Elastic constant C11, transverse speed of sound and lattice parameter a of crystals with the half-Heusler structure

The table below gives elastic constant C11, transverse speed of sound and lattice parameter a for 12 crystals with the half-Heusler structure, all calculated with SevenNet-0 using SevenNet.

| crystal | C11 (GPa) | transverse speed of sound (km/s) | a (Å) |
|---|---|---|---|
| MgHgBi | 47.46 | 0.627 | 7.0217 |
| LiMgBi | 37.69 | 1.068 | 6.6087 |
| AlInPd | 108.68 | 1.369 | 6.2141 |
| NiPtSi | 212.09 | 1.586 | 5.5492 |
| KInPt | 77.84 | 1.655 | 6.9445 |
| TaNiSi | 232.37 | 1.726 | 5.6322 |
| KInRh | 80.89 | 1.828 | 6.8278 |
| PdPtSi | 228.34 | 1.869 | 5.7385 |
| TiRhAs | 183.99 | 1.905 | 5.9185 |
| ZrNiSn | 169.77 | 1.985 | 6.1613 |
| YNiSb | 154.23 | 2.160 | 6.3643 |
| TiFeSb | 207.89 | 2.596 | 5.9108 |

As a rule, the higher the elastic constant C11, the smaller the lattice parameter a, although the trend is not strict. One case against the trend: for KInPt the elastic constant C11 is 77.84 GPa and the lattice parameter a is 6.9445 Å, for LiMgBi the elastic constant C11 is 37.69 GPa and the lattice parameter a is 6.6087 Å. The higher elastic constant C11 here comes with the larger lattice parameter a. Averaged over the 3 crystals that contain silicon, the elastic constant C11 is 224.27 GPa, against 118.72 GPa for the rest. Elastic constant C11 ranges from 37.69 GPa for LiMgBi up to 232.37 GPa for TaNiSi.